The volume per atom, elastic constant C33 and band gap of 8 crystals of three elements follow, all computed in SIESTA with revPBE.

| crystal | structure | volume per atom (Å³) | C33 (GPa) | band gap (eV) |
|---|---|---|---|---|
| ScInN2 | P4/mmm | 12.638 | 250 | 0.304 |
| YAlN2 | P3m1 | 14.690 | 205 | 1.729 |
| Al2NiCu | P4/mmm | 12.794 | 154 | 0.000 |
| ScInN2 | P-4m2 | 15.739 | 152 | 1.254 |
| CsNaF2 | R-3m | 20.972 | 49 | 5.567 |
| TiNbC2 | P4/mmm | 10.916 | 604 | 0.000 |
| LiBiO3 | R-3 | 13.848 | 69 | 0.785 |
| CdPbTe2 | R-3m | 33.079 | 59 | 0.000 |

The elastic constant C33 is highest for TiNbC2, at 604 GPa, and lowest for CsNaF2, at 49 GPa. Sorting by volume per atom roughly reverses the order by elastic constant C33: the larger the volume per atom, the lower the elastic constant C33, on the whole. Not every pair follows the rule. The volume per atom of YAlN2 is larger than that of Al2NiCu, 14.690 Å³ against 12.794 Å³, yet its elastic constant C33, 205 GPa, is higher than that of Al2NiCu, 154 GPa.